### Work function and density of states near the Fermi level of films with (11-20) faces, as calculated

For 13 films with (11-20) faces we calculated the work function and density of states near the Fermi level with PBEsol in VASP, and the table collects the results.

\begin{tabular}{lrrrr}
\hline
crystal & crystal structure & film & work function (eV) & DOS within 0.2 eV of the Fermi level (states/eV per atom) \\
\hline
CuIr(11-20) & R-3m & 5.3 Å & 5.076 & 1.17 \\
AuPd(11-20) & – & 8 Å, Pd at the surface & 5.160 & 1.03 \\
HfBe2(11-20) & P6/mmm & 5.6 Å & 4.352 & 0.90 \\
Mn2Co2SiGe(11-20) & P-6m2 & 7.9 Å & 4.806 & 0.89 \\
Ti2InC(11-20) & P6\_3/mmc & 7.8 Å & 3.438 & 0.86 \\
Nb4C3(11-20) & R-3m & 6.2 Å & 3.701 & 0.64 \\
V2AlC(11-20) & P6\_3/mmc & 5.8 Å & 4.007 & 0.60 \\
TiP(11-20) & P6\_3/mmc & 5.2 Å & 4.394 & 0.59 \\
CaYAl4Si4(11-20) & – & 8 Å, Y at the surface & 3.978 & 0.46 \\
HfN(11-20) & wurtzite & 5.2 Å & 3.088 & 0.43 \\
Ag(11-20) & R-3m & 5.7 Å & 4.247 & 0.37 \\
CrAgTe2(11-20) & P-3m1 & 8.3 Å & 4.811 & 0.33 \\
AlAs(11-20) & – & 9 Å, As at the surface & 5.111 & 0.25 \\
\hline
\end{tabular}

Knowing the work function of a crystal here doesn't let you guess its density of states near the Fermi level. There is no clear pattern between them. Take CuIr(11-20) and AlAs(11-20), with work function values of 5.076 eV and 5.111 eV. Those are nearly the same, but the density of states near the Fermi level comes out as 1.17 states/eV per atom for CuIr(11-20) and 0.25 states/eV per atom for AlAs(11-20).